The table lists the mean nearest-neighbour distance and formation energy of 10 crystals of space group C2, which we calculate with PBEsol in SIESTA. The calculations do not produce the mean atomic mass, which follows from the chemical formula.

```
crystal      mean atomic mass (u)  mean nearest-neighbour distance (Å)  formation energy (eV/atom)
ZnGa4CdSe8                  77.75                               2.4605                      -0.606
Ta2FeCuO7                   53.93                               1.8885                      -2.205
AlGa3In2As6                 76.28                               2.5024                      -0.291
CoCu2SnTe4                 101.89                               2.5409                       0.153
TaNbBi2                    172.95                               2.8659                       0.450
W3Mo5                      128.91                               2.7174                      -0.003
Li4AlGa3O8                  24.49                               1.8525                      -2.239
Li4Al3GaO8                  19.15                               1.8214                      -2.579
Mg10InTl                    46.85                               3.1343                      -0.049
W2MoSi3Ge3                  85.09                               2.6060                      -0.182
```

- With 3.1343 Å, Mg10InTl tops the table in mean nearest-neighbour distance, and Li4Al3GaO8 comes last with 1.8214 Å.
- Crystals with a higher formation energy tend to have a larger mean nearest-neighbour distance as well, although the trend is not strict.
- CoCu2SnTe4 departs from this trend: its formation energy is higher than that of Mg10InTl (0.153 eV/atom against -0.049 eV/atom), yet its mean nearest-neighbour distance is smaller (2.5409 Å against 3.1343 Å).